### Mean nearest-neighbour distance, formation energy and effective hole mass for crystals that contain silicon

Below are mean nearest-neighbour distance, formation energy and effective hole mass of 9 crystals that contain silicon. All values were calculated with r2SCAN in VASP 6.6.1.

```
crystal             mean nearest-neighbour distance (Å)  formation energy (eV/atom)  hole mass (mₑ)
HfSi3O8 (P3m1)                                   1.6326                       −3.12             1.6
MgCdSi4Sn2O12 (C2)                               1.7402                       −2.50             1.4
Zr2SiGeO8 (I-4)                                  1.7903                       −3.11             1.6
SiGeS3O (P1)                                     1.9081                       −0.99             1.4
ZrSi3C4 (P3m1)                                   1.9363                       −0.22             2.1
Zr3Si5C8 (P-4)                                   1.9567                       −0.15             0.8
Be2SiGeP4 (I-4)                                  2.2007                       −0.40             0.3
Mg2SiGeP4 (I-4)                                  2.3317                       −0.46             0.4
SiGe3 (C2/m)                                     2.4041                        0.01             0.1
```

Effective hole mass ranges from 0.1 mₑ for SiGe3 to 2.1 mₑ for ZrSi3C4. The effective hole mass and the mean nearest-neighbour distance tend to move in opposite directions: a larger effective hole mass mostly comes with a smaller mean nearest-neighbour distance. ZrSi3C4 does not fit this trend. Its effective hole mass is larger than that of MgCdSi4Sn2O12 (2.1 mₑ against 1.4 mₑ), yet its mean nearest-neighbour distance is larger (1.9363 Å against 1.7402 Å).

Calculations of this kind leave open whether all these crystals can be made. Some exist only on paper.